**Films with (100) faces that contain germanium and their calculated work function and density of states near the Fermi level**

For 16 films with (100) faces that contain germanium, the work function and density of states near the Fermi level listed here were obtained from calculations with LDA, carried out in GPAW 26.7.0.

| crystal | crystal structure | film | work function (eV) | DOS within 0.2 eV of the Fermi level (states/eV per atom) |
|---|---|---|---|---|
| Pt4Si2GeSn(100) | – | 7 Å, Sn at the surface | 4.9 | 0.372 |
| Ni4PdSi2Ge(100) | – | 9 Å, Pd at the surface | 5.1 | 0.488 |
| AlNi3Ge2(100) | – | 8 Å, Al at the surface | 4.4 | 0.544 |
| Pt2SiGe(100) | Pmn2_1 | 3.6 Å | 5.0 | 0.516 |
| VW3Si3Ge2(100) | – | 12 Å, V at the surface | 4.1 | 0.477 |
| Ti2Ni2SiGe(100) | Pmn2_1 | 7.3 Å | 4.7 | 1.006 |
| CoGe(100) | C2/m | 11.3 Å | 4.8 | 0.702 |
| NiGe(100) | – | 8 Å, Ge at the surface | 4.9 | 0.549 |
| ZrPt4Si2Ge(100) | – | 7 Å, Zr at the surface | 4.3 | 0.375 |
| TaMnGe4(100) | C2/m | 4.1 Å | 4.7 | 0.903 |
| Ni4PtSi2Ge(100) | – | 9 Å, Pt at the surface | 5.3 | 0.478 |
| W3Si4Ge2(100) | C2/m | 11.8 Å | 4.9 | 0.418 |
| CaZnBeGe2(100) | P4/nmm | 6.1 Å | 4.4 | 0.436 |
| Ni2SiGe(100) | – | 9 Å, Ge at the surface | 4.9 | 0.356 |
| CdGeTe2(100) | – | 12 Å, Cd at the surface | 4.9 | 0.336 |
| PtW3Si3Ge2(100) | – | 12 Å, Pt at the surface | 4.9 | 0.558 |

For the crystals listed, knowledge of the density of states near the Fermi level gives little indication of the work function. The density of states near the Fermi level ranges from 0.336 states/eV per atom for CdGeTe2(100) to 1.006 states/eV per atom for Ti2Ni2SiGe(100). With respect to density of states near the Fermi level, VW3Si3Ge2(100) and Ni4PtSi2Ge(100) are almost alike, at 0.477 states/eV per atom and 0.478 states/eV per atom. With respect to work function, they are not: 4.1 eV against 5.3 eV.